In this exercise we examine 8 films that contain indium. The table reports their minimum direct gap, ionisation energy and electron affinity, each calculated with LDA as implemented in CP2K. Before these calculations, the structures were relaxed with a different method, PBEsol.

| crystal | crystal structure | film | minimum direct gap (eV) | ionisation energy (eV) | electron affinity (eV) |
|---|---|---|---|---|---|
| GaInN2(010) | Cm | 15.1 Å | 0.78 | 5.88 | 5.095 |
| InAlSb2(11-20) | P3m1 | 4.5 Å | 1.44 | 5.36 | 3.918 |
| Ga4InAs2P3(010) | Cm | 7.9 Å | 1.28 | 5.23 | 4.197 |
| GaInSb2(11-20) | P3m1 | 4.5 Å | 1.25 | 5.20 | 3.948 |
| Ga2In2BiP3(010) | Cm | 8.2 Å | 0.99 | 4.96 | 4.021 |
| YScIn2N4(11-20) | R-3m | 6.7 Å | 0.28 | 4.39 | 4.110 |
| ScInN2(001) | I4_1/amd | 9.1 Å | 0.76 | 4.19 | 4.015 |
| Y2Sc2InN5(010) | Immm | 7.0 Å | 0.73 | 4.05 | 3.449 |

The minimum direct gap is largest for InAlSb2(11-20), which reaches 1.44 eV, and smallest for YScIn2N4(11-20), which has 0.28 eV. In most cases, the crystals whose minimum direct gap is larger are also those whose ionisation energy is higher. One exception is Ga4InAs2P3(010). Its minimum direct gap of 1.28 eV exceeds the 0.78 eV of GaInN2(010), while its ionisation energy, at 5.23 eV, is lower than that of GaInN2(010), at 5.88 eV. Averaged over the 4 crystals that contain nitrogen, the minimum direct gap is 0.64 eV. For the remaining crystals the mean is 1.24 eV.